**Films with (11-20) faces: computed work function and density of states near the Fermi level**

For 10 films with (11-20) faces, the work function and density of states near the Fermi level were obtained from r2SCAN+rVV10 calculations carried out in VASP 6.6.1, and the results are compiled below. The crystal structures had been relaxed beforehand with PBEsol.

```
crystal	crystal structure	film	work function (eV)	DOS within 0.2 eV of the Fermi level (states/eV per atom)
CoAg2Sn2(11-20)	P-6m2	8.8 Å	4.5	0.58
VWCN(11-20)	R3m	6.0 Å	4.4	0.44
Al2NiAg(11-20)	R-3m	7.0 Å	4.5	0.58
TiMoC(11-20)	P3m1	7.5 Å	3.6	0.72
FePdSi4(11-20)	R-3m	7.5 Å	4.9	0.49
RuMoN2(11-20)	P6_3/mmc	4.3 Å	4.4	0.73
Zr2InC(11-20)	P6_3/mmc	5.0 Å	3.6	0.67
CrMoCN(11-20)	P3m1	5.6 Å	4.2	0.63
W2MoN3(11-20)	P-6m2	5.7 Å	4.6	0.30
CoPtO2(11-20)	R-3m	4.2 Å	4.8	0.57
```

A higher density of states near the Fermi level is generally accompanied by a smaller work function, although the trend is not strict. An exception is provided by CoAg2Sn2(11-20) and VWCN(11-20): CoAg2Sn2(11-20) has the higher density of states near the Fermi level (0.58 states/eV per atom against 0.44 states/eV per atom), yet its work function is larger (4.5 eV against 4.4 eV). A similar exception is presented by FePdSi4(11-20) and W2MoN3(11-20). For FePdSi4(11-20), a higher density of states near the Fermi level was calculated (0.49 states/eV per atom, compared with 0.30 states/eV per atom for W2MoN3(11-20)), but the work function obtained for FePdSi4(11-20) (4.9 eV) is larger than that of W2MoN3(11-20), which amounts to 4.6 eV.